Let's look at 10 crystals of space group P3m1. We use the unnamed code with PBEsol to calculate their basal-plane Drude plasma energy and elastic constant C12, and the table sums them up.

```
crystal    basal-plane Drude plasma energy (eV)  C12 (GPa)
ZrHfTiN3                                  6.974      144.3
NbGaN2                                    3.577      131.7
TaVN                                      4.931      125.9
In2Ni2Au                                  6.252      113.1
InAuPdGe                                  7.220      103.6
InAuPdSn                                  7.821      100.3
Al2CuRh                                   6.275       93.5
InAu2PdSb                                 6.189       91.6
HfNbSi                                    4.811       84.8
Al3NiAg                                   5.782       79.9
```

InAuPdSn has the highest basal-plane Drude plasma energy in the table, 7.821 eV, and NbGaN2 has the lowest, 3.577 eV. In this table, elastic constant C12 and basal-plane Drude plasma energy don't track each other in any clear way. Group the 3 crystals that contain palladium together, and their mean basal-plane Drude plasma energy comes to 7.077 eV. The rest come to 5.515 eV.